**Results for films that contain platinum: density of states near the Fermi level and surface energy**

Below are calculated values for 14 films that contain platinum. The table gives the density of states near the Fermi level and surface energy, computed with r2SCAN in VASP.

<table>
<tr><th>crystal</th><th>crystal structure</th><th>film</th><th>DOS within 0.2 eV of the Fermi level (states/eV per atom)</th><th>surface energy (J/m²)</th></tr>
<tr><td>BaPt4Si4(001)</td><td>I4/m</td><td>6.9 Å</td><td>0.428</td><td>1.120</td></tr>
<tr><td>SrPt2Si(11-20)</td><td>P6_222</td><td>10.3 Å</td><td>0.305</td><td>1.368</td></tr>
<tr><td>Al3CuPt(11-20)</td><td>P3m1</td><td>4.2 Å</td><td>0.348</td><td>1.395</td></tr>
<tr><td>Al2Pt(110)</td><td>antifluorite</td><td>10.4 Å</td><td>0.422</td><td>1.494</td></tr>
<tr><td>Pd5PtSi3(010)</td><td>Amm2</td><td>11.1 Å</td><td>0.262</td><td>1.537</td></tr>
<tr><td>Al2NiPt(100)</td><td>I4/mmm</td><td>4.1 Å</td><td>0.519</td><td>1.613</td></tr>
<tr><td>PtIrGe2(100)</td><td>Pmn2_1</td><td>7.4 Å</td><td>0.515</td><td>1.641</td></tr>
<tr><td>CoPtSiGe(100)</td><td>Pmn2_1</td><td>7.0 Å</td><td>0.602</td><td>1.863</td></tr>
<tr><td>ThPt2B2C(100)</td><td>I4/mmm</td><td>3.8 Å</td><td>0.436</td><td>1.900</td></tr>
<tr><td>PdPt2(110)</td><td>I4/mmm</td><td>9.8 Å</td><td>1.666</td><td>1.933</td></tr>
<tr><td>Cu2Pt(010)</td><td>P2_1/m</td><td>4.1 Å</td><td>0.646</td><td>1.966</td></tr>
<tr><td>PdPtSi2(010)</td><td>Pmc2_1</td><td>18.0 Å</td><td>0.412</td><td>2.115</td></tr>
<tr><td>Ti2NiPtSi2(100)</td><td>Pmn2_1</td><td>3.7 Å</td><td>0.711</td><td>2.351</td></tr>
<tr><td>Nb2PtRu(110)</td><td>P4/mmm</td><td>6.0 Å</td><td>0.970</td><td>2.428</td></tr>
</table>

The highest surface energy belongs to Nb2PtRu(110), at 2.428 J/m². The lowest belongs to BaPt4Si4(001), at 1.120 J/m². As a tendency, the surface energy is higher in crystals whose density of states near the Fermi level is higher.

An exception to the trend: Al2NiPt(100) has a higher density of states near the Fermi level than PdPtSi2(010) (0.519 states/eV per atom against 0.412 states/eV per atom), but a lower surface energy (1.613 J/m² against 2.115 J/m²). Likewise, BaPt4Si4(001) and Pd5PtSi3(010) run against the tendency. For BaPt4Si4(001), the density of states near the Fermi level is 0.428 states/eV per atom and the surface energy is 1.120 J/m². For Pd5PtSi3(010), the values are 0.262 states/eV per atom and 1.537 J/m². So BaPt4Si4(001) has the higher density of states near the Fermi level but the lower surface energy. Compare BaPt4Si4(001) (density of states near the Fermi level 0.428 states/eV per atom, surface energy 1.120 J/m²) with ThPt2B2C(100) (density of states near the Fermi level 0.436 states/eV per atom, surface energy 1.900 J/m²). The densities of states near the Fermi level nearly match, the surface energies do not.